The effective electron mass and band gap given here for 10 crystals of space group I-4 are calculated values, obtained with PBE in SIESTA. The geometries were taken from an earlier relaxation with r2SCAN.

```
crystal	electron mass (mₑ)	band gap (eV)
HfSn5N8	0.112	0.408
In2HgSe4	0.100	0.807
GaInHgSe4	0.108	0.989
Ga2HgSe4	0.122	1.179
HfGe5N8	0.227	1.489
NaInW2O8	0.810	2.027
ScBiO4	2.490	2.188
NaScW2O8	2.071	3.197
HfSi5N8	0.803	3.404
BaSrZrSnO6	0.485	3.955
```

As a rule, crystals whose effective electron mass is larger also have a larger band gap. The tendency is not followed by ScBiO4 and BaSrZrSnO6. Although the effective electron mass of ScBiO4 is larger (2.490 mₑ against 0.485 mₑ), its band gap is smaller than that of BaSrZrSnO6 (2.188 eV against 3.955 eV). Averaged over the 4 crystals that contain oxygen, the effective electron mass is 1.464 mₑ, compared with 0.245 mₑ for the rest of the table. The effective electron mass ranges from 0.100 mₑ for In2HgSe4 to 2.490 mₑ for ScBiO4.